## Table of distance to the site's neighbours and change in volume per atom for point defects in crystals that contain cadmium

For each of the 6 point defects in crystals that contain cadmium below, the distance to the site's neighbours and change in volume per atom were calculated with WC, using GPAW 26.7.0.

| crystal | crystal structure | defect | mean distance to neighbours (Å) | change in volume (%) |
|---|---|---|---|---|
| CdPbTeS | R3m | 25% As | 2.933 | -2.959 |
| HgCdSe2 | P-4m2 | 25% Bi | 2.822 | 6.229 |
| Cd3Ni | Cu3Au type | 16.7% Au | 2.871 | -2.004 |
| CdO | rock salt | 25% In | 2.363 | 2.395 |
| In2CdO4 | spinel | 25% Ga | 2.052 | -4.305 |
| ZnCdO2 | P3m1 | 25% N, −2.4% biaxial strain in the (0001) plane | 2.108 | 0.865 |

The distance to the site's neighbours is largest for CdPbTeS with 25% As, at 2.933 Å, and smallest for In2CdO4 with 25% Ga, at 2.052 Å. Knowing the distance to the site's neighbours of a crystal in this set gives little indication of its change in volume per atom. Crystals that contain oxygen, of which there are 3, have a mean distance to the site's neighbours of 2.174 Å. The rest average 2.875 Å.